Each of the 13 crystals of the CdI2 type in the table has its lattice parameter c, density of states near the Fermi level and Poisson's ratio listed, as calculated with PBE+D3(BJ) in the unnamed plane-wave code.

```
crystal   c (Å)  DOS within 0.2 eV of the Fermi level (states/eV per atom)  Poisson's ratio
NbTe2    6.5849                                                        0.7           0.2097
NbSe2    6.1231                                                        0.5           0.2046
GeSe2    5.9414                                                        0.3           0.2907
NbS2     5.7416                                                        0.5           0.1881
TiS2     5.5209                                                        0.2           0.1923
TiSe2    5.8667                                                        0.3           0.2137
TaSe2    6.1475                                                        0.5           0.2008
RuSe2    5.2156                                                        1.2           0.3809
ZrTe2    6.5376                                                        0.3           0.1974
PtTe2    5.0857                                                        0.4           0.2617
VS2      5.6141                                                        0.7           0.1811
TaS2     5.7962                                                        0.5           0.1887
PtSe2    4.8098                                                        0.2           0.2419
```

We see no clear relation between the Poisson's ratio and the lattice parameter c here. Averaged over the 4 crystals that contain sulfur, the Poisson's ratio is 0.1875, against 0.2446 for the rest. For the Poisson's ratio, the two ends of the table are VS2 at 0.1811 and RuSe2 at 0.3809.